For 9 crystals that contain magnesium, the density of states near the Fermi level and Fermi velocity were calculated with PBE+D3(BJ) using GPAW. The results are collected in the following table. The geometries were not relaxed in these calculations but taken from an earlier relaxation with PBEsol. Unlike the other columns, the mean atomic mass is not obtained from the calculations but from the composition.

| crystal | structure | DOS within 0.2 eV of the Fermi level (states/eV per atom) | mean Fermi velocity (×10⁵ m/s) | mean atomic mass (u) |
|---|---|---|---|---|
| MgCuSe2 | R3m | 0.59 | 3.6 | 61 |
| MgGaIn | I-4m2 | 0.44 | 12.3 | 70 |
| MgGaCd | I-4m2 | 0.42 | 11.2 | 69 |
| Mg3Cd | Cu3Au type | 0.41 | 10.4 | 46 |
| MgIn2Sb | Cm | 0.32 | 8.3 | 94 |
| MgHg2 | I4/mmm | 0.27 | 10.5 | 142 |
| MgHgS2 | P4/mmm | 0.21 | 5.7 | 72 |
| MgAgSb | half-Heusler | 0.17 | 7.3 | 85 |
| MgBC | P-6m2 | 0.16 | 11.8 | 16 |

Of the crystals in the table, MgCuSe2 has the highest density of states near the Fermi level (0.59 states/eV per atom) and MgBC the lowest (0.16 states/eV per atom). No clear relation between the density of states near the Fermi level and the mean atomic mass is apparent in this table.